# Calculated values of mean nearest-neighbour distance and density for crystals of space group P6_3mc

Calculations with PET-OMAD-S, carried out in UPET, gave the mean nearest-neighbour distance and density of 10 crystals of space group P6_3mc shown in the table. The mean atomic mass was not calculated but followed directly from the formula of each crystal.

```json
[
  {"crystal": "Sc2BN3", "mean nearest-neighbour distance (Å)": 1.8161, "mean atomic mass (u)": 23.8, "density (g/cm³)": 3.413},
  {"crystal": "TiSiC2", "mean nearest-neighbour distance (Å)": 1.9209, "mean atomic mass (u)": 25.0, "density (g/cm³)": 3.567},
  {"crystal": "SiGe", "mean nearest-neighbour distance (Å)": 2.3916, "mean atomic mass (u)": 50.4, "density (g/cm³)": 3.934},
  {"crystal": "VSiC2", "mean nearest-neighbour distance (Å)": 1.9033, "mean atomic mass (u)": 25.8, "density (g/cm³)": 3.940},
  {"crystal": "KSnSb", "mean nearest-neighbour distance (Å)": 3.0973, "mean atomic mass (u)": 93.2, "density (g/cm³)": 4.350},
  {"crystal": "SiGe3", "mean nearest-neighbour distance (Å)": 2.4103, "mean atomic mass (u)": 61.5, "density (g/cm³)": 4.651},
  {"crystal": "GeC", "mean nearest-neighbour distance (Å)": 1.9750, "mean atomic mass (u)": 42.3, "density (g/cm³)": 5.910},
  {"crystal": "TaInC2", "mean nearest-neighbour distance (Å)": 2.0559, "mean atomic mass (u)": 79.9, "density (g/cm³)": 8.809},
  {"crystal": "LuCuSn", "mean nearest-neighbour distance (Å)": 2.7215, "mean atomic mass (u)": 119.1, "density (g/cm³)": 9.862},
  {"crystal": "LuAuSn", "mean nearest-neighbour distance (Å)": 2.8192, "mean atomic mass (u)": 163.5, "density (g/cm³)": 12.293}
]
```

Crystals with a higher mean atomic mass generally had a higher density, although the trend was not strict. For KSnSb and GeC, the relation was reversed: KSnSb had the higher mean atomic mass (93.2 u, compared with 42.3 u), yet its density (4.350 g/cm³) was lower than that of GeC (5.910 g/cm³). KSnSb has heavier atoms than GeC but is still less dense. The reason is that its atoms take up more room, at 35.6 Å³ per atom compared with 11.9 Å³.